**Calculated mean nearest-neighbour distance and effective hole mass of sheets that contain sulfur**

This table holds calculated mean nearest-neighbour distance and effective hole mass for 17 sheets that contain sulfur. The method is r2SCAN, and the program is VASP.

```
crystal,mean nearest-neighbour distance (Å),hole mass (mₑ)
Al4TeSeS2,2.38,0.26
HfPtSe2S2,2.47,0.36
MgSnS2,2.48,1.54
CdSnS2,2.50,0.61
Al8Te4SeS3,2.50,0.22
Al4Te2SeS,2.50,0.23
TiSn3S8,2.52,0.35
MoTeS,2.53,3.58
TiSn2Se3S3,2.53,0.23
ZrHfS4,2.55,0.28
Pt4Te4Se3S,2.56,0.99
Hf4TeSe3S4,2.60,0.21
ZrHf2Se4S2,2.60,0.22
Sn3Se5S,2.66,0.41
Sn6TeSe10S,2.69,0.41
Pb8TeSe3S4,2.75,0.31
Pb2TeS,2.80,0.43
```

The mean nearest-neighbour distance does not follow the effective hole mass in any clear way. Of all entries, MoTeS has the largest effective hole mass (3.58 mₑ) and Hf4TeSe3S4 the smallest (0.21 mₑ). For the 11 crystals that contain selenium, the mean effective hole mass comes to 0.35 mₑ. The remaining crystals give 1.13 mₑ.